We calculate the work function, density of states near the Fermi level and surface energy of 9 films with (100) faces with PBEsol, using the unnamed plane-wave code, and collect the results below.

```
crystal,crystal structure,film,work function (eV),DOS within 0.2 eV of the Fermi level (states/eV per atom),surface energy (J/m²)
Nb5W2(100),I4/mmm,4.8 Å,3.7,0.9,3.03
In3SbTe2(100),Immm,8.6 Å,4.5,0.3,0.43
HfTiSi3Ge(100),C2,6.4 Å,4.2,0.6,1.89
Fe2B(100),I4/mcm,7.5 Å,3.8,0.9,3.75
Ta8Pd(100),I4/mmm,19.3 Å,4.1,0.9,3.38
Ni2SiGe(100),P2_1,9.2 Å,4.7,0.4,0.76
Nb2Te3(100),C2/m,18.6 Å,4.6,0.6,0.15
Zr2SiGe(100),Pmn2_1,11.5 Å,3.6,0.4,1.89
AlCuAg(100),Imm2,9.1 Å,4.4,0.4,1.54
```

At 3.75 J/m², the surface energy of Fe2B(100) is the highest in the set. Nb2Te3(100) has the lowest, 0.15 J/m². A larger work function usually goes with a lower surface energy in this set. Compare Ta8Pd(100) and Zr2SiGe(100). The work function of Ta8Pd(100) is larger, 4.1 eV against 3.6 eV, yet its surface energy of 3.38 J/m² is higher than the 1.89 J/m² of Zr2SiGe(100).